### Results for films with (010) faces: calculated minimum direct gap, ionisation energy and electron affinity

Calculations with PBEsol in CP2K provided the minimum direct gap, ionisation energy and electron affinity of 18 films with (010) faces, which are presented in the following table. The calculations were performed on structures that had been relaxed with r2SCAN beforehand.

| crystal | crystal structure | film | minimum direct gap (eV) | ionisation energy (eV) | electron affinity (eV) |
|---|---|---|---|---|---|
| TaVO5(010) | P2_1/m | 9.3 Å | 1.102 | 6.4 | 5.30 |
| NbVO5(010) | Cm | 5.5 Å | 1.935 | 6.8 | 4.93 |
| Al2In3As3P2(010) | Cm | 6.2 Å | 0.804 | 5.3 | 4.68 |
| HgP4(010) | P2_1/c | 10.4 Å | 0.429 | 5.0 | 4.61 |
| AlGa2InP4(010) | Cm | 9.8 Å | 1.673 | 5.6 | 4.05 |
| TaNbO5(010) | P2_1/m | 5.7 Å | 2.427 | 6.2 | 4.01 |
| YNbO4(010) | C2/c | 10.9 Å | 3.496 | 7.2 | 3.70 |
| Mg3SnPb2Se6(010) | C2/m | 12.4 Å | 0.743 | 4.3 | 3.54 |
| ZrHfO4(010) | Pc | 15.7 Å | 3.830 | 7.3 | 3.43 |
| Sc4InN5(010) | Immm | 9.0 Å | 0.729 | 4.0 | 3.32 |
| LiHC2O2(010) | P-1 | 14.1 Å | 3.001 | 6.3 | 3.30 |
| Na3In2CoO6(010) | C2/m | 4.7 Å | 0.390 | 3.5 | 3.24 |
| Sc2HfGeO7(010) | Cm | 13.2 Å | 3.868 | 6.6 | 2.76 |
| Sr3P4(010) | Fdd2 | 8.6 Å | 1.003 | 3.2 | 2.23 |
| KSeCN(010) | Pbcm | 16.7 Å | 3.623 | 5.5 | 1.89 |
| KClO3(010) | P2_1/m | 5.6 Å | 5.635 | 6.9 | 1.33 |
| CsO(010) | Immm | 9.5 Å | 0.781 | 1.9 | 1.13 |
| ScTaO4(010) | P-1 | 5.1 Å | 2.877 | 3.9 | 1.07 |

For most pairs of crystals in the table, the one with the larger minimum direct gap also has the higher ionisation energy. An exception is Sr3P4(010). Its minimum direct gap (1.003 eV) is larger than that of HgP4(010) (0.429 eV), yet its ionisation energy, 3.2 eV, is lower than the 5.0 eV of HgP4(010). Among the crystals in the table, KClO3(010) has the largest minimum direct gap, at 5.635 eV, and Na3In2CoO6(010) has the smallest minimum direct gap, at 0.390 eV. Averaged over the 4 crystals that contain indium, the minimum direct gap is 0.899 eV. The remaining crystals average 2.482 eV.